Elastic constant C12, density, longitudinal speed of sound and maximum zone-centre phonon frequency without LO shift in a set of crystals that contain barium

We list 17 crystals that contain barium in the table below. Each row shows the elastic constant C12, density, longitudinal speed of sound and maximum zone-centre phonon frequency without LO shift of one crystal. These values were computed with PET-MAD-S 1.6 in UPET.

| crystal | C12 (GPa) | density (g/cm³) | longitudinal speed of sound (km/s) | max. phonon at Γ, no LO shift (cm⁻¹) |
|---|---|---|---|---|
| BaSrH4 (P4/mmm) | 5.86 | 3.406 | 4.49 | 1019.05 |
| BaLiBi (P-6m2) | 11.68 | 5.777 | 2.95 | 317.65 |
| BaAl4Si3 (P4/mmm) | 44.17 | 3.197 | 4.93 | 378.55 |
| BaIn2AgIr (I4mm) | 33.16 | 8.821 | 3.16 | 161.64 |
| Ba2Li2CS (P-6m2) | 28.85 | 4.216 | 4.05 | 420.29 |
| BaIn3 (Cu3Au type) | 21.15 | 6.432 | 2.97 | 117.02 |
| BaHfBiAs (R3m) | 23.57 | 8.289 | 3.58 | 164.19 |
| BaAlSn (P-6m2) | 27.36 | 4.822 | 4.00 | 294.96 |
| BaSrCu2S2F2 (P4mm) | 36.26 | 5.285 | 4.54 | 312.38 |
| Ba2VSbN4 (P4mm) | 96.48 | 6.235 | 5.19 | 842.51 |
| BaLiSb (P-6m2) | 16.44 | 4.573 | 3.58 | 332.39 |
| BaAlSi (P-6m2) | 33.31 | 3.847 | 5.34 | 417.84 |
| BaIn2P2 (P6_3/mmc) | 29.25 | 5.070 | 4.30 | 269.97 |
| BaCd2TeC (P3m1) | 32.44 | 6.418 | 3.65 | 429.91 |
| BaSbH (R3m) | 15.06 | 4.759 | 3.18 | 1795.63 |
| Ba2CdSe2F2 (P-4m2) | 18.53 | 5.511 | 3.80 | 284.77 |
| Ba3HfSn2O9 (P-3m1) | 86.85 | 7.546 | 6.26 | 782.38 |

Among these crystals, the longitudinal speed of sound is highest for Ba3HfSn2O9 (6.26 km/s). It is lowest for BaLiBi (2.95 km/s). As a rule, a higher elastic constant C12 goes with a higher longitudinal speed of sound in this table. Compare BaIn2AgIr with BaSrH4. The elastic constant C12 is higher for BaIn2AgIr (33.16 GPa against 5.86 GPa). The longitudinal speed of sound is lower for BaIn2AgIr (3.16 km/s against 4.49 km/s). This runs against the tendency. BaIn2AgIr has an elastic constant C12 of 33.16 GPa, close to the 33.31 GPa of BaAlSi. Its longitudinal speed of sound of 3.16 km/s is clearly apart from the 5.34 km/s of BaAlSi.